9 crystals that contain arsenic. Columns: band gaps. Values calculated with PBE, run in Elk. Structures relaxed beforehand with PBEsol. The mean atomic mass needs no calculation and is given from the formula.

| crystal | mean atomic mass (u) | band gap (eV) |
|---|---|---|
| GaInSbAs (P3m1) | 95 | 0.000 |
| Ga2SbAs (P-4m2) | 84 | 0.000 |
| Cd2AsCl (P3m1) | 84 | 0.000 |
| AlInAs2 (P-4m2) | 73 | 0.710 |
| GaInAsP (Pmm2) | 73 | 0.341 |
| GaAlAs2 (P4/mmm) | 62 | 0.000 |
| Ga3AsP2 (P3m1) | 58 | 1.253 |
| AlAs (zinc blende) | 51 | 1.467 |
| Ca6AsPN2 (Pmn2_1) | 37 | 1.048 |

3 crystals contain phosphorus. Their mean band gap is 0.881 eV, against 0.363 eV for the rest. Where the mean atomic mass is higher, the band gap is mostly smaller. Exception: AlInAs2 has the higher mean atomic mass (73 u vs 62 u for GaAlAs2), but its band gap is larger (0.710 eV vs 0.000 eV).